## Minimum direct gap, lattice parameter a and formation energy in a set of crystals of space group P4/nmm that contain oxygen

For this part of the report we calculated the minimum direct gap, lattice parameter a and formation energy of 7 crystals of space group P4/nmm that contain oxygen using PBE+D3(BJ) in VASP, and the results are collected in the table.

| crystal | minimum direct gap (eV) | a (Å) | formation energy (eV/atom) |
|---|---|---|---|
| LiLaSO | 3.171 | 3.98 | -2.6166 |
| LaBiS2O | 0.894 | 4.02 | -1.8854 |
| LaBiSe2O | 0.848 | 4.11 | -1.7813 |
| LiHO | 4.373 | 3.51 | -1.6242 |
| LaBiTe2O | 0.779 | 4.27 | -1.5815 |
| MgZnSn2O4 | 1.575 | 3.88 | -1.5484 |
| CdSnO2 | 1.317 | 4.05 | -1.0513 |

Of all the crystals in the table, LaBiTe2O has the largest lattice parameter a (4.27 Å) and LiHO the smallest (3.51 Å). When we compare the minimum direct gap with the lattice parameter a, we see that a larger minimum direct gap usually comes with a smaller lattice parameter a. LiLaSO and MgZnSn2O4 depart from this pattern. The minimum direct gap is larger for LiLaSO (3.171 eV) than for MgZnSn2O4 (1.575 eV), yet the lattice parameter a of LiLaSO, at 3.98 Å, is larger than the 3.88 Å found for MgZnSn2O4. On average, the lattice parameter a is 4.09 Å for the 4 crystals that contain lanthanum and 3.81 Å for the rest. These results do not tell us if all the crystals can be made in practice. Some of them have only been described on paper.